The table summarizes the mean nearest-neighbour distance, Young's modulus and bulk modulus computed for 9 crystals that contain phosphorus, using the r2SCAN+SOC method as implemented in the unnamed plane-wave code.

```
crystal,structure,mean nearest-neighbour distance (Å),Young's modulus (GPa),bulk modulus (GPa)
Sr3BiP,Pm-3m,3.1193,56.36,32.27
In4SbAsP2,R3m,2.6062,72.19,57.10
Al4SbAsP2,R3m,2.4234,109.96,75.03
InP,rock salt,2.7459,110.66,85.68
Ga4SbAsP2,R3m,2.4108,112.73,71.31
Ga7Sb3P4,R3,2.4262,113.73,70.13
In4PN3,P-43m,2.2383,119.08,113.56
Ga4PN3,P-43m,2.0334,223.75,153.10
Al4PN3,P-43m,1.9916,241.32,162.35
```

- The Young's moduli range from 56.36 GPa for Sr3BiP to 241.32 GPa for Al4PN3.
- In most cases, the Young's modulus is lower where the mean nearest-neighbour distance is larger.
- This tendency is not followed by InP and In4SbAsP2. Although the mean nearest-neighbour distance of InP is larger (2.7459 Å against 2.6062 Å), its Young's modulus of 110.66 GPa is higher than the 72.19 GPa of In4SbAsP2.
- For the series Al4PN3 241.32 GPa, Ga4PN3 223.75 GPa, In4PN3 119.08 GPa, obtained by moving one element down its group, each step is accompanied by a decrease in Young's modulus.